# Computed densities of states near the Fermi level for crystals of space group Pm-3m

For 12 crystals of space group Pm-3m, the table reports the densities of states near the Fermi level as calculated with vdW-DF-C09 in SIESTA 5.4.2. The formula gives the mean atomic mass directly. It is not an outcome of the calculations.

```
crystal  mean atomic mass (u)  DOS within 0.2 eV of the Fermi level (states/eV per atom)
Ni4N                     49.8                                                       1.59
Sc3CuO                   42.9                                                       0.99
Mn4N                     46.8                                                       0.98
Cd3SbAs                 106.8                                                       0.87
Ca3SiN                   32.5                                                       0.75
Ca3GeN                   41.4                                                       0.74
Ca3SnN                   50.6                                                       0.72
MgSc3O                   35.0                                                       0.54
Ga4N                     58.6                                                       0.47
Ti3NbN4                  36.6                                                       0.42
HfTi3N4                  47.3                                                       0.41
Sc3ZnO                   43.2                                                       0.41
```

In the series Ca3SiN 0.75 states/eV per atom, Ca3GeN 0.74 states/eV per atom, Ca3SnN 0.72 states/eV per atom, one element moves down its group of the periodic table, and the density of states near the Fermi level falls at each step. The table reveals no clear link between the density of states near the Fermi level and the mean atomic mass.